Calculated band gap and formation energy for a set of crystals that contain oxygen

This table gives calculated values of the band gap and formation energy for 6 crystals that contain oxygen. The calculations used PBEsol and were carried out in GPAW.

| crystal | band gap (eV) | formation energy (eV/atom) |
|---|---|---|
| TaNb2AsO10 (P-4) | 2.86 | -2.310 |
| SrCaZrRuO6 (Pmmm) | 0.00 | -2.550 |
| Al3O4 (Fd-3m) | 0.00 | -2.585 |
| Al4SiSnO10 (Amm2) | 3.70 | -2.676 |
| FeCoBi2O6 (R3) | 0.24 | -1.178 |
| BaPdO2 (P4/mmm) | 0.00 | -1.582 |

The highest formation energy in the table belongs to FeCoBi2O6, with -1.178 eV/atom. The lowest formation energy is that of Al4SiSnO10, with -2.676 eV/atom. The formation energy does not follow the band gap in any recognizable way across the crystals listed.

It is well established that PBEsol usually underestimates band gaps relative to measurement. Calculations of this kind do not establish whether all of these crystals can be synthesized, and some of them exist only as theoretical structures.